For 13 crystals that contain manganese, the net spin moments per atom come from calculations with WC in GPAW. The table collects them. The structures used here were relaxed with PBEsol before these calculations were made. The formula alone gives the mean atomic mass. No calculation was needed for it.

```
crystal	mean atomic mass (u)	net moment per atom (μB)
MnCdS2 (P3m1)	57.87	1.250
MnCdTe2 (Cm)	105.64	0.000
MgMn4S6 (R-3)	39.67	0.036
SrMnO3 (cubic perovskite)	38.11	0.000
NaLiMn2Cl6 (R3)	35.25	1.000
MnTe (Cmcm)	91.27	0.000
TiMnO3 (R3c)	30.16	0.000
NbMnP2 (P-3m1)	52.45	0.416
TiMnS4 (P2_1/c)	38.51	0.319
MnF2 (rutile)	30.98	1.667
MnZnTe2 (P-3m1)	93.88	1.121
MnCdTe2 (R3m)	105.64	1.250
Mn2SiTeO7 (Cm)	34.32	0.727
```

The mean atomic mass does not follow the net spin moment per atom in any clear way here.